Calculated bulk modulus, density and shear modulus of crystals that contain molybdenum

Below we give the bulk modulus, density and shear modulus for 14 crystals that contain molybdenum, as calculated with MACE-MPA-0 in MACE.

| crystal | bulk modulus (GPa) | density (g/cm³) | shear modulus (GPa) |
|---|---|---|---|
| Ta5MoC6 (Cmmm) | 384.2 | 13.38 | 210.37 |
| NiPtMo2 (P2/m) | 230.7 | 12.74 | 68.78 |
| Fe3Mo (Cu3Au type) | 173.4 | 9.42 | 63.14 |
| ZrMoN2 (P4/mmm) | 282.6 | 7.90 | 91.30 |
| VMoSe2 (P-3m1) | 79.5 | 7.72 | 43.19 |
| NbMoAs4 (P2/m) | 152.6 | 7.70 | 84.40 |
| CrMoB2 (I-4m2) | 311.1 | 7.46 | 188.18 |
| Hf2VMoO8 (Cmm2) | 192.2 | 7.21 | 79.70 |
| TiMoCN (Pm) | 240.5 | 7.09 | 120.40 |
| RuMoSi4 (Cmme) | 208.9 | 6.53 | 106.34 |
| MoSi2 (P6_222) | 261.1 | 6.25 | 173.84 |
| Cd2MoC2 (Imm2) | 76.4 | 6.14 | 20.60 |
| Sr2MgMoO6 (Fm-3m) | 131.4 | 5.07 | 77.25 |
| Cs2NaMoF6 (Fm-3m) | 37.9 | 4.42 | 20.22 |

A higher bulk modulus mostly goes with a higher shear modulus in this set. The trend does not hold for NiPtMo2 and NbMoAs4. Although the bulk modulus of NiPtMo2 is higher (230.7 GPa against 152.6 GPa), its shear modulus is lower (68.78 GPa against 84.40 GPa). We find a further counterexample in Fe3Mo and Sr2MgMoO6. With 173.4 GPa, Fe3Mo has the higher bulk modulus, while Sr2MgMoO6 reaches 131.4 GPa. The shear modulus of Fe3Mo, however, is lower, at 63.14 GPa compared with 77.25 GPa for Sr2MgMoO6. Of all entries, Ta5MoC6 shows the highest shear modulus, at 210.37 GPa, while Cs2NaMoF6 shows the lowest shear modulus, at 20.22 GPa.